## Calculated density of states near the Fermi level and volume per atom for crystals that contain gold

I ran PBE+D3 calculations in VASP 6.6.1 for 11 crystals that contain gold. The table gives their density of states near the Fermi level and volume per atom.

| crystal | structure | DOS within 0.2 eV of the Fermi level (states/eV per atom) | volume per atom (Å³) |
|---|---|---|---|
| CaAuBi | half-Heusler | 0.123 | 27.1 |
| ZnAu | CsCl type | 0.238 | 15.9 |
| Zn2CuAu | Heusler | 0.240 | 14.3 |
| Zn2AgAu | Heusler | 0.241 | 15.7 |
| Li2Mg3Au | P-3m1 | 0.338 | 17.8 |
| In2Au | antifluorite | 0.347 | 23.9 |
| InAu | Cmmm | 0.352 | 20.9 |
| InAu | rock salt | 0.354 | 22.5 |
| Au2Bi | P6_3/mmc | 0.372 | 21.8 |
| InAu | P4/mmm | 0.423 | 20.8 |
| InAu | CsCl type | 0.436 | 20.7 |

I see no clear relation between volume per atom and density of states near the Fermi level in this table. 3 crystals in the table contain zinc. Their mean volume per atom is 15.3 Å³, against 21.9 Å³ for the others. The volume per atom ranges from 14.3 Å³ for Zn2CuAu to 27.1 Å³ for CaAuBi.